# Elastic constant C12, mean nearest-neighbour distance and elastic constant C11 of crystals of space group R-3c

The table covers 15 crystals of space group R-3c. Each row gives elastic constant C12, mean nearest-neighbour distance and elastic constant C11 as calculated with PET-OMAD-S, using UPET.

| crystal | C12 (GPa) | mean nearest-neighbour distance (Å) | C11 (GPa) |
|---|---|---|---|
| Al2S3 | 66.91 | 2.375 | 176.19 |
| CuAu2Sn3 | 77.56 | 2.684 | 111.40 |
| AlF3 | -41.37 | 1.810 | 103.42 |
| Ti2O3 | 189.25 | 1.996 | 301.49 |
| Al2Se3 | 56.21 | 2.523 | 139.34 |
| In2Se3 | 58.13 | 2.693 | 97.44 |
| NaNO3 | 21.47 | 1.485 | 60.12 |
| Zr3C2 | 128.03 | 2.295 | 266.86 |
| LuBSe3 | 50.51 | 2.114 | 100.14 |
| InF3 | -9.70 | 2.082 | 40.35 |
| In2O3 | 142.21 | 2.133 | 275.49 |
| LuBS3 | 54.97 | 1.984 | 106.51 |
| AlCl3 | 8.30 | 2.336 | 74.22 |
| Al2O3 | 147.03 | 1.863 | 458.59 |
| Ga2O3 | 165.56 | 1.931 | 373.52 |

I see a tendency for the elastic constant C12 to be higher in crystals whose elastic constant C11 is higher. Compare AlF3 with NaNO3. The elastic constant C11 is 103.42 GPa for AlF3 and 60.12 GPa for NaNO3. The elastic constant C12 is -41.37 GPa and 21.47 GPa. So AlF3 has the higher elastic constant C11 and yet the lower elastic constant C12. Of the crystals in the table, 5 contain oxygen. Their mean elastic constant C12 is 133.10 GPa, against 44.95 GPa for the others.